Calculated values of the minimum direct gaps follow for 18 crystals that contain oxygen. The method is PBE0@PBE, and the program is GPAW. The crystal structures had been relaxed with PBEsol beforehand. The column of mean atomic mass is derived from the formula and is not a result of the calculations.

| crystal | mean atomic mass (u) | minimum direct gap (eV) |
|---|---|---|
| Zn2CdO3 (P6_3mc) | 49 | 2.32 |
| MgCdSn2O4 (Pm) | 55 | 2.41 |
| MgAs2O6 (P-42_1m) | 30 | 2.49 |
| MgZn4CdO6 (C2) | 41 | 3.15 |
| WSnO5 (Pm) | 55 | 3.37 |
| K2NbSbO6 (P4/mmm) | 39 | 3.63 |
| KAgSiO3 (C2/c) | 37 | 3.90 |
| NbAlO4 (P-4m2) | 31 | 5.00 |
| NbInO4 (P-4m2) | 45 | 5.04 |
| Ge3SnO8 (C2) | 39 | 5.35 |
| Ca2ZrGeO6 (Amm2) | 34 | 5.74 |
| LiNbO3 (P6_3) | 30 | 5.89 |
| CaMoO4 (I4_1/a) | 33 | 5.94 |
| SrHfO3 (P4/mbm) | 63 | 6.37 |
| Zr3HfO8 (C2/m) | 48 | 6.40 |
| ZnCdS2O8 (Amm2) | 31 | 6.53 |
| La3YO6 (Cm) | 60 | 6.55 |
| HfSi2GeO8 (P3m1) | 36 | 6.68 |

- Between the minimum direct gap and the mean atomic mass there is no clear relation in this data.
- Compare La3YO6 and HfSi2GeO8: minimum direct gap 6.55 eV and 6.68 eV, mean atomic mass 60 u and 36 u. The first pair is close, the second is not.
- The largest minimum direct gap belongs to HfSi2GeO8 (6.68 eV), the smallest minimum direct gap to Zn2CdO3 (2.32 eV).
- Averaged over the 3 crystals that contain magnesium, the minimum direct gap is 2.68 eV. Averaged over the others, it is 5.25 eV.